The following table covers 10 crystals that contain phosphorus and gives their shear modulus, longitudinal speed of sound and elastic constant C44 as calculated with optB88-vdW in SIESTA. Unlike the other columns, the mean atomic mass follows from the formula rather than from the calculations.

| crystal | structure | shear modulus (GPa) | mean atomic mass (u) | longitudinal speed of sound (km/s) | C44 (GPa) |
|---|---|---|---|---|---|
| CaCdPF | P4/nmm | 29 | 51 | 4.763 | 24.09 |
| GaInSbP | R3m | 29 | 84 | 4.265 | 24.66 |
| In4Sb3P | P-43m | 20 | 107 | 3.614 | 25.27 |
| InBSbP | R3m | 43 | 70 | 4.954 | 33.88 |
| CdSnP2 | I-42d | 27 | 73 | 4.505 | 36.37 |
| La2PN | P4/mmm | 55 | 81 | 5.260 | 45.68 |
| GaBAsP | R3m | 68 | 47 | 6.440 | 59.31 |
| AlBP2 | R3m | 71 | 25 | 8.834 | 61.86 |
| Y2PN | P4/mmm | 82 | 56 | 6.702 | 70.95 |
| NbP | I4_1md | 101 | 62 | 7.088 | 90.28 |

NbP has the highest elastic constant C44 in the table, at 90.28 GPa, and CaCdPF the lowest, at 24.09 GPa. The elastic constant C44 and the shear modulus mostly increase together across the table. In4Sb3P and CaCdPF go the other way. In4Sb3P has the higher elastic constant C44, 25.27 GPa against 24.09 GPa, and still its shear modulus is lower, 20 GPa against 29 GPa. For the 3 crystals that contain indium, the elastic constant C44 averages 27.94 GPa. The rest average 55.51 GPa.